Mean nearest-neighbour distance, surface energy and density of states near the Fermi level of films with (100) faces

Each of the 6 films with (100) faces in the table was calculated with optB88-vdW in CP2K 2026.2, and the table gives the resulting mean nearest-neighbour distance, surface energy and density of states near the Fermi level.

```
crystal	crystal structure	film	mean nearest-neighbour distance (Å)	surface energy (J/m²)	DOS within 0.2 eV of the Fermi level (states/eV per atom)
Sr2Pb3(100)	P4/mbm	12.6 Å	3.293	0.573	0.569
SrPd2As2(100)	I4/mmm	6.5 Å	2.662	0.931	0.509
NiCu5(100)	C2/m	8.2 Å	2.517	1.566	0.455
PdSi(100)	Pnma	11.1 Å	2.441	1.723	0.425
ZrSi(100)	Pnma	13.9 Å	2.600	2.477	0.560
HfSi(100)	Pnma	13.8 Å	2.575	2.633	0.471
```

On the whole, density of states near the Fermi level and mean nearest-neighbour distance rise together in this table: where the density of states near the Fermi level is higher, the mean nearest-neighbour distance is mostly larger too. The comparison of ZrSi(100) with SrPd2As2(100) runs against the tendency: the density of states near the Fermi level of ZrSi(100) is higher (0.560 states/eV per atom against 0.509 states/eV per atom), whereas its mean nearest-neighbour distance is smaller (2.600 Å against 2.662 Å). Among these crystals, Sr2Pb3(100) has the largest mean nearest-neighbour distance, 3.293 Å, and PdSi(100) has the smallest, 2.441 Å.